### Calculated maximum shift of a host atom, density of states near the Fermi level, outward shift of the neighbours and defect formation energy for tellurium vacancies

The values in this table were calculated, not taken from elsewhere: maximum shift of a host atom, density of states near the Fermi level, outward shift of the neighbours and defect formation energy for 6 tellurium vacancies, from rev-vdW-DF2 runs in VASP.

```
crystal   crystal structure                                       defect  max. shift of a host atom (Å)  DOS within 0.4 eV of the Fermi level (states/eV per atom)  mean outward shift of neighbours (Å)  defect formation energy (eV)
TiTe2             CdI2 type                 Te vacancy, cell of 26 atoms                          0.303                                                        0.7                                  0.29                          2.34
NbWTe4                P-6m2  Te vacancy (next to 3 Nb), cell of 23 atoms                          0.434                                                        0.3                                  0.25                          2.08
Mo2Te3Se             P2_1/m   Te vacancy (site 3 of 3), cell of 23 atoms                          0.119                                                        0.4                                  0.08                          2.11
FeTe                 P4/nmm                 Te vacancy, cell of 31 atoms                          0.176                                                        0.8                                  0.01                          2.37
PtTe                   R-3m                 Te vacancy, cell of 27 atoms                          0.200                                                        0.5                                 -0.01                          1.77
TaMoTe4               P-6m2  Te vacancy (next to 3 Mo), cell of 23 atoms                          0.088                                                        0.6                                 -0.05                          3.13
```

The Te vacancy in NbWTe4 had the largest maximum shift of a host atom in the table (0.434 Å), and the Te vacancy in TaMoTe4 had the smallest maximum shift of a host atom (0.088 Å). There was a general tendency for a larger maximum shift of a host atom to go with a larger outward shift of the neighbours. This did not hold for the Te vacancy in PtTe compared with the Te vacancy in Mo2Te3Se. With a larger maximum shift of a host atom of 0.200 Å against 0.119 Å, the Te vacancy in PtTe still had a smaller outward shift of the neighbours, -0.01 Å against 0.08 Å.

For the defect energies, the defects were neutral and atoms were exchanged with the pure elements.